The minimum optical phonon frequency, transverse speed of sound, bulk modulus and shear modulus of crystals of space group Cm that contain germanium, calculated

For 14 crystals of space group Cm that contain germanium, the table shows minimum optical phonon frequency, transverse speed of sound, bulk modulus and shear modulus. These are results of SevenNet-l3i5 calculations run in SevenNet.

| crystal | min. optical phonon at Γ (cm⁻¹) | transverse speed of sound (km/s) | bulk modulus (GPa) | shear modulus (GPa) |
|---|---|---|---|---|
| WSiGe | 65 | 2.909 | 200 | 91.6 |
| Y2SiGeO7 | 92 | 3.470 | 129 | 50.8 |
| HfSi5Ge6 | 53 | 2.263 | 66 | 24.9 |
| CuAgGeS3 | 46 | 2.019 | 62 | 18.5 |
| La2SiGeO7 | 59 | 2.656 | 107 | 33.5 |
| Sc2SiGeO7 | 89 | 4.010 | 147 | 59.6 |
| Si5Ge2SnC4 | 76 | 3.555 | 106 | 54.3 |
| SiGe3Sn2 | 65 | 2.090 | 58 | 22.0 |
| Si7Ge3Pb2 | 35 | 2.027 | 56 | 19.7 |
| Si4Ge3SnC2 | 70 | 2.709 | 97 | 32.7 |
| W3MoSi7Ge | 104 | 3.227 | 213 | 94.8 |
| Si7Ge3 | 84 | 3.654 | 84 | 43.1 |
| Si3GeC2 | 71 | 3.828 | 113 | 53.8 |
| ZrHfGe2O8 | 95 | 3.004 | 163 | 51.8 |

The tendency is for the shear modulus to be higher in crystals whose bulk modulus is higher. Y2SiGeO7 goes against this. Its bulk modulus is higher than that of Si5Ge2SnC4 (129 GPa against 106 GPa), yet its shear modulus is lower (50.8 GPa against 54.3 GPa). The bulk modulus ranges from 56 GPa for Si7Ge3Pb2 to 213 GPa for W3MoSi7Ge.